The table below lists the band gaps I have calculated so far for 8 crystals of space group P-4m2 that contain tin, using G0W0@PBE in VASP. All structures were relaxed beforehand with PBE, and I kept them fixed for the calculations reported here. Unlike the other columns, the mean atomic mass needs no calculation beyond the formula.

| crystal | mean atomic mass (u) | band gap (eV) |
|---|---|---|
| V2Co2SiSn | 61 | 0.62 |
| HfSnO4 | 60 | 2.89 |
| Si5Ge6Sn | 58 | 0.72 |
| HfSn3O8 | 55 | 2.12 |
| Si3Sn | 51 | 0.60 |
| Zr2HfSnO8 | 51 | 3.63 |
| SiSnC2 | 43 | 1.68 |
| Si7Sn | 39 | 0.75 |

- Among these results, Si3Sn has the smallest band gap (0.60 eV) and Zr2HfSnO8 the largest band gap (3.63 eV).
- In this table, the band gap and the mean atomic mass show no clear connection.
- Among the crystals that contain oxygen, 3 in all, the band gap averages 2.88 eV, against 0.87 eV for the others.